The table covers 10 crystals of three elements. Their density and density of states near the Fermi level were obtained from calculations with r2SCAN+rVV10+SOC in the unnamed plane-wave code.

```
crystal,structure,density (g/cm³),DOS within 0.2 eV of the Fermi level (states/eV per atom)
V6BC3,Amm2,6.354,0.5
Al3Cu2Ru,P4/mmm,6.580,0.2
La2GaIn,P4/mmm,6.755,0.5
NiPdSi2,Pmm2,7.234,0.3
GaInAg2,P4/mmm,9.035,0.3
NiIrSi2,Pmm2,10.297,0.3
TiTaN,P4/nmm,10.696,0.4
WMoN2,P3m1,11.004,0.6
ZrTaN,P4/nmm,11.043,0.4
InAg2Au,P4/mmm,12.197,0.3
```

In the table, V6BC3 has the lowest density, 6.354 g/cm³, and InAg2Au the highest, 12.197 g/cm³. Density and density of states near the Fermi level show no consistent trend with respect to each other here. For WMoN2 and ZrTaN the density nearly matches (11.004 g/cm³, 11.043 g/cm³), while the density of states near the Fermi level clearly does not (0.6 states/eV per atom, 0.4 states/eV per atom). The 3 crystals that contain nitrogen have a mean density of 10.914 g/cm³. For the others, the mean is 8.350 g/cm³.